Each row gives the mean nearest-neighbour distance, shear modulus and elastic constant C12 of one of 20 crystals that contain arsenic, as calculated with MACE-MPA-0+D3(BJ) in MACE 0.3.16.

```
crystal         structure  mean nearest-neighbour distance (Å)  shear modulus (GPa)  C12 (GPa)
BAs           zinc blende                               2.0664                   79        150
Li2TaAsO6              R3                               1.9137                   50        100
Al4AsN3             P-43m                               1.9860                   50        136
Ca3Ag3As2P          P-62m                               2.7885                   42         45
Al3AsP2             I-4m2                               2.3754                   41         49
Ga5AsP4               R3m                               2.3667                   40         57
Ga4SbAsP2           P-42m                               2.4220                   38         55
Al4GaAs5              I-4                               2.4536                   35         62
Ga5SbAs2P2            R3m                               2.4130                   35         46
Al5Sb2As3             R3m                               2.4851                   29         51
Y4As2S3             P-6m2                               2.7329                   26         65
In5As3P2              R3m                               2.5997                   23         48
In4As3P             P-43m                               2.6019                   22         54
In8As7P             I-42m                               2.6224                   21         52
In6SbAs2P3           P3m1                               2.5921                   21         46
In5SbAs2P2            R3m                               2.6102                   20         44
In5SbAs4              R3m                               2.6660                   18         40
Bi4As2Se3           P-3m1                               2.8981                   17         33
InTl3CdAs4Se          R3m                               2.6637                   12         45
SbAsI3Cl3              P3                               2.5749                    4          2
```

Of all entries, BAs has the highest elastic constant C12, at 150 GPa, and SbAsI3Cl3 the lowest, at 2 GPa. As a rule, a higher elastic constant C12 goes with a higher shear modulus, though not in every case. Compare In4As3P with Ca3Ag3As2P: elastic constant C12 54 GPa against 45 GPa, shear modulus 22 GPa against 42 GPa. The elastic constant C12 of In4As3P is higher, yet its shear modulus is lower.